Status of the elastic constant C12, density of states near the Fermi level and longitudinal speed of sound calculations for crystals that contain tantalum

The table below lists the elastic constant C12, density of states near the Fermi level and longitudinal speed of sound I have calculated so far for 19 crystals that contain tantalum, using PBEsol in the unnamed plane-wave code.

```
crystal    structure  C12 (GPa)  DOS within 0.2 eV of the Fermi level (states/eV per atom)  longitudinal speed of sound (km/s)
TaAl5Rh4      P4/mmm        117                                                        0.3                                6.21
Ta3Mo         P4/mmm        193                                                        1.1                                4.41
Ta6RhIr         Pm-3        126                                                        0.5                                4.93
Ta2NbC3        P-3m1        169                                                        0.3                                7.19
TiTa4Mo5      P4/mmm        165                                                        0.9                                4.96
TaRuGe        P4/nmm        141                                                        0.6                                4.85
TaAl6W        P4/mmm        144                                                        0.5                                6.10
TaNbVN3          P-6        222                                                        0.2                                7.44
TaMo3N4        P-6m2        204                                                        0.3                                8.01
TaWGe           P3m1        111                                                        0.6                                4.32
TiTaGe2         R-3m         84                                                        0.6                                4.82
TaNb4CN4        P3m1        227                                                        0.3                                7.96
TaNb2C3        P-3m1        166                                                        0.3                                7.86
TaB2          P6/mmm        148                                                        0.3                                6.97
TiTaRhRu        P4mm        155                                                        0.8                                5.46
TaW2N3           R32        206                                                        0.5                                6.45
Ba2TiTaO6      Fm-3m        105                                                        0.2                                6.51
Ta2C           P-31m        190                                                        0.4                                5.66
TaNbW2        P4/mmm        219                                                        0.6                                4.78
```

Of the crystals in the table, TaMo3N4 has the highest longitudinal speed of sound (8.01 km/s) and TaWGe the lowest longitudinal speed of sound (4.32 km/s). On the whole, a lower density of states near the Fermi level is mostly found in the crystals whose longitudinal speed of sound is higher.

The trend does not hold for TaMo3N4 and Ba2TiTaO6. Although the longitudinal speed of sound of TaMo3N4 is higher (8.01 km/s compared with 6.51 km/s), its density of states near the Fermi level of 0.3 states/eV per atom is higher than the 0.2 states/eV per atom of Ba2TiTaO6. TiTa4Mo5 and TaWGe break the tendency as well. In my results TiTa4Mo5 has the higher longitudinal speed of sound, 4.96 km/s against 4.32 km/s for TaWGe, while its density of states near the Fermi level of 0.9 states/eV per atom is higher than the 0.6 states/eV per atom I obtained for TaWGe. For the 4 entries that contain nitrogen, I get a mean longitudinal speed of sound of 7.46 km/s. The other crystals give a mean of 5.67 km/s.